Listed below are 16 films that contain iron together with their density of states near the Fermi level, maximum atomic spin moment and work function, each obtained from a WC calculation in GPAW. Note on method: the structures were relaxed with PBEsol ahead of, and independently of, the calculations reported here.

| crystal | crystal structure | film | DOS within 0.2 eV of the Fermi level (states/eV per atom) | max. spin moment of an atom (μB) | work function (eV) |
|---|---|---|---|---|---|
| MnFe5(100) | C2/m | 3.4 Å | 1.406 | 2.57 | 4.102 |
| FeRu2Sn(110) | Heusler | 8.7 Å | 1.038 | 2.86 | 4.665 |
| MnFe3(110) | P4/mmm | 7.8 Å | 1.184 | 2.43 | 4.980 |
| Fe5Co3Ru2(110) | – | 10 Å, Ru at the surface | 1.056 | 2.74 | 5.111 |
| FeCo(110) | – | 10 Å, Co at the surface | 0.687 | 2.81 | 4.954 |
| FeB(001) | Pnma | 7.9 Å | 0.676 | 1.79 | 4.826 |
| FeB4(010) | Pnnm | 7.9 Å | 0.333 | 0.47 | 5.832 |
| Fe3Pt(111) | Cu3Au type | 6.4 Å | 1.284 | 2.72 | 4.941 |
| Fe2Si(001) | I4/mmm | 8.8 Å | 1.006 | 2.12 | 4.643 |
| MnFeSeS(11-20) | R3m | 5.2 Å | 0.758 | 3.55 | 4.362 |
| Fe2Co3W(010) | – | 12 Å, W at the surface | 1.210 | 2.54 | 4.947 |
| TiFeRu2(110) | – | 9 Å, Fe at the surface | 0.804 | 2.89 | 4.727 |
| FeNi(110) | – | 9 Å, Fe at the surface | 0.859 | 2.86 | 4.700 |
| Fe3Ni5Ru2(110) | – | 9 Å, Ru at the surface | 1.353 | 2.57 | 4.968 |
| FeGe(001) | P2_13 | 11.5 Å | 0.976 | 1.87 | 4.481 |
| FeCoB(010) | Ima2 | 7.5 Å | 0.852 | 2.51 | 3.493 |

No clear relationship between the density of states near the Fermi level and the maximum atomic spin moment emerges from this table.